**Calculated maximum atomic spin moment and maximum shift of a host atom for a set of point defects in crystals that contain silicon**

For 7 point defects in crystals that contain silicon, the maximum atomic spin moment and maximum shift of a host atom were computed with r2SCAN in the unnamed plane-wave code. The table shows them.

| crystal | crystal structure | defect | max. spin moment of an atom (μB) | max. shift of a host atom (Å) |
|---|---|---|---|---|
| Ge2SiN4 | Cc | N vacancy (site 2 of 4), cell of 27 atoms | 0.096 | 0.25 |
| SiO2 | P6_322 | Cu interstitial, cell of 37 atoms | 0.411 | 0.35 |
| SiGe3O8 | C2/m | Ge vacancy (site 1 of 2), cell of 47 atoms | 0.624 | 0.26 |
| SiGe5N8 | I-4 | N vacancy (next to 2 Ge and 1 Si), cell of 27 atoms | 0.099 | 0.21 |
| SiC | wurtzite | C vacancy, cell of 47 atoms | 0.111 | 0.06 |
| MnPd5Si | P4/mmm | Pd vacancy (11-fold site), cell of 27 atoms | 4.303 | 0.08 |
| Co7RuSi8 | R3 | Si vacancy (site 4 of 4), cell of 31 atoms | 0.936 | 0.10 |

Across these crystals, the maximum shift of a host atom says little about the maximum atomic spin moment. Split the table by whether the crystals contain germanium: the 3 that do average 0.24 Å in maximum shift of a host atom, the others 0.15 Å.